This table covers 9 crystals that contain germanium. Its columns give the mean nearest-neighbour distance and density, computed with MACE-MPA-0 using MACE. The mean atomic mass is not a calculated result. It follows directly from the formula.

```
crystal      structure  mean nearest-neighbour distance (Å)  mean atomic mass (u)  density (g/cm³)
SiGeO4           P-6m2                                1.645                  27.5             2.37
ZrTiGe2O8         C222                                1.940                  34.4             4.69
GeO2            P6_422                                1.750                  34.9             3.45
Zn4Ge3SnO12         Cm                                1.836                  39.5             4.25
HfVGe2O8          C222                                1.938                  41.9             5.81
Fe3Ge            Fm-3m                                2.497                  60.0             8.32
Co4SiGe3            Cm                                2.367                  60.2             7.73
W5Si7Ge3          Fmm2                                2.609                  88.9            10.54
Ge3Pb4C           Amm2                                2.532                 132.3             7.74
```

In the table, W5Si7Ge3 has the largest mean nearest-neighbour distance. That value is 2.609 Å. At the other end sits SiGeO4, with 1.645 Å. Now compare the mean nearest-neighbour distance with the density. Crystals whose mean nearest-neighbour distance is larger mostly have a higher density too. This is a tendency, not a strict rule. ZrTiGe2O8 and HfVGe2O8 break the pattern. The mean nearest-neighbour distance of ZrTiGe2O8 is larger: 1.940 Å against 1.938 Å. But its density is lower: 4.69 g/cm³ against 5.81 g/cm³.